### Computed values of band gaps for crystals that contain rubidium

Listed in the table are the band gaps of 8 crystals that contain rubidium, computed with PBE using the CP2K code. The structures themselves come from an earlier relaxation with r2SCAN, not from the method used for the properties. The mean atomic mass in the table is not a calculated result. It follows directly from the chemical formula.

\begin{tabular}{lrrr}
\hline
crystal & structure & mean atomic mass (u) & band gap (eV) \\
\hline
RbHgCl3 & cubic perovskite & 78.48 & 0.0 \\
RbAu5 & P6/mmm & 178.39 & 0.0 \\
Rb2KInF6 & Fm-3m & 43.88 & 5.5 \\
CsRb3Au4 & P4/mmm & 147.15 & 0.2 \\
CsRbPtCl6 & F-43m & 69.57 & 1.9 \\
Rb2SiF6 & Fm-3m & 34.78 & 7.5 \\
RbCl & rock salt & 60.46 & 4.9 \\
CsRb3Au4 & Im-3m & 147.15 & 0.3 \\
\hline
\end{tabular}

Crystals with a higher mean atomic mass tend to have a smaller band gap, although the trend is not strict. Look at CsRb3Au4 (P4/mmm) and RbHgCl3 to see that the rule is not strict: CsRb3Au4 (P4/mmm) has a higher mean atomic mass (147.15 u against 78.48 u), but a larger band gap (0.2 eV against 0.0 eV).